Each row of the table is one of 6 crystals of space group Imma, and the columns give the effective hole mass, effective electron mass and formation energy. These values were obtained by calculation with PBE in Quantum ESPRESSO 7.5.

```
crystal    hole mass (mₑ)  electron mass (mₑ)  formation energy (eV/atom)
ZnCdSiS4             1.17                 0.2                      -0.494
Zr2SnN4              0.56                 0.3                      -0.863
Hf2SnN4              0.59                 0.3                      -0.940
Y2NbBiO7             2.50                 0.8                      -2.754
Y2TaBiO7             2.55                 0.8                      -2.801
BaSrCl2F2            1.53                 0.6                      -3.268
```

The highest formation energy belongs to ZnCdSiS4 (-0.494 eV/atom), the lowest to BaSrCl2F2 (-3.268 eV/atom). As a rough rule, crystals with a higher formation energy tend to have a smaller effective electron mass. Not every pair follows this rule. Y2NbBiO7 has a higher formation energy than BaSrCl2F2 (-2.754 eV/atom against -3.268 eV/atom), yet its effective electron mass is larger: 0.8 mₑ against 0.6 mₑ.